The table below lists the volume per atom, minimum optical phonon frequency and band gap of 13 crystals of space group P-43m, which I calculated with PBEsol in the unnamed plane-wave code.

| crystal | volume per atom (Å³) | min. optical phonon at Γ (cm⁻¹) | band gap (eV) |
|---|---|---|---|
| MgHg3Te4 | 34.236 | 18 | 0.0 |
| Mg3CdTe4 | 33.554 | 41 | 1.8 |
| Sn7C | 29.316 | 36 | 0.0 |
| AlIn3As4 | 26.682 | 48 | 0.2 |
| Cd4SeS3 | 25.515 | 48 | 0.8 |
| AlIn3P4 | 24.018 | 64 | 1.2 |
| BeCu3Te4 | 23.613 | 63 | 0.0 |
| Mg3Fe3As4 | 18.086 | 82 | 0.0 |
| AlB3As4 | 15.813 | 139 | 0.8 |
| GaIn3N4 | 14.369 | 117 | 0.0 |
| AlB3P4 | 13.675 | 209 | 0.8 |
| Hf3TiO8 | 10.619 | 102 | 3.5 |
| BeCu3O4 | 9.773 | 55 | 0.0 |

On the whole, the volume per atom is smaller where the minimum optical phonon frequency is higher. AlB3As4 and BeCu3O4 go against this. AlB3As4 has the higher minimum optical phonon frequency of the two, 139 cm⁻¹ compared with 55 cm⁻¹, but its volume per atom, 15.813 Å³, is larger than the 9.773 Å³ of BeCu3O4.